This table records the calculated maximum atomic spin moment and mean nearest-neighbour distance for 8 crystals of space group R-3m. All calculations were done with r2SCAN in the unnamed code.

| crystal | max. spin moment of an atom (μB) | mean nearest-neighbour distance (Å) |
|---|---|---|
| BaNi4O8 | 1.6 | 1.9455 |
| HfFe3 | 2.5 | 2.5221 |
| CaLi2Mn3O8 | 2.5 | 1.8974 |
| ErTaC2 | 2.9 | 2.2924 |
| Fe4Ni | 3.0 | 2.5280 |
| ErZrC2 | 3.0 | 2.3921 |
| FePd | 3.2 | 2.6667 |
| MnS | 4.3 | 2.5842 |

- The largest mean nearest-neighbour distance in the table was found for FePd (2.6667 Å), the smallest mean nearest-neighbour distance for CaLi2Mn3O8 (1.8974 Å).
- The maximum atomic spin moment and the mean nearest-neighbour distance mostly rose together: crystals with a larger maximum atomic spin moment generally showed a larger mean nearest-neighbour distance.
- The tendency did not hold for ErTaC2 and HfFe3. Although the maximum atomic spin moment of ErTaC2 was larger (2.9 μB, compared with 2.5 μB), its mean nearest-neighbour distance came out smaller (2.2924 Å, compared with 2.5221 Å).